The table lists the minimum direct gap, electron affinity and ionisation energy of 6 sheets that contain germanium, calculated with r2SCAN+rVV10 in VASP 6.6.1. Before these calculations, the structures were relaxed with r2SCAN+D3(BJ).

| crystal | form | minimum direct gap (eV) | electron affinity (eV) | ionisation energy (eV) |
|---|---|---|---|---|
| Ge3Sb2O9 | 2 layers | 4.213 | 2.0 | 5.9 |
| Ge3As2P | 2 layers | 1.351 | 4.0 | 5.2 |
| La2GeBr2 | 2 layers | 0.670 | 4.3 | 4.9 |
| TiGeTe6 | 2 layers | 0.508 | 4.4 | 4.9 |
| ZnGeCl6 | 2 layers | 3.025 | 5.0 | 8.0 |
| GeSnSe4 | single layer | 0.681 | 5.6 | 6.1 |

Crystals with a higher ionisation energy mostly have a larger minimum direct gap as well. ZnGeCl6 and Ge3Sb2O9 go against this: ZnGeCl6 has the higher ionisation energy (8.0 eV against 5.9 eV), yet its minimum direct gap is smaller (3.025 eV against 4.213 eV).